**Table of densities of states near the Fermi level for crystals that contain silicon**

Below are the densities of states near the Fermi level of 10 crystals that contain silicon. The values come from LAK calculations done in VASP 6.6.1, not from measurement. We did not relax the structures with the same method: that step was done with r2SCAN. Unlike the other columns, the mean atomic mass is simply worked out from the formula.

```
crystal             DOS within 0.2 eV of the Fermi level (states/eV per atom)  mean atomic mass (u)
Si7C (Amm2)                                                              0.03                  26.1
NiPdPt2Si4 (Pm)                                                          0.26                  83.5
CoNiSiGe (Pm)                                                            0.29                  54.6
NiPdSi4 (R-3m)                                                           0.31                  46.2
TiSiGe (Fdd2)                                                            0.34                  49.5
Ta3NbSi4 (Pmmm)                                                          0.34                  93.5
ZrNiRuSi2 (I-4m2)                                                        0.42                  61.4
Ti2PdIrSi4 (Pm)                                                          0.47                  63.3
Ti3NbSi4 (Pmmm)                                                          0.57                  43.6
Cr2AlSi (P6_3/mmc)                                                       0.78                  39.8
```

In this table, the density of states near the Fermi level and the mean atomic mass show no clear relation.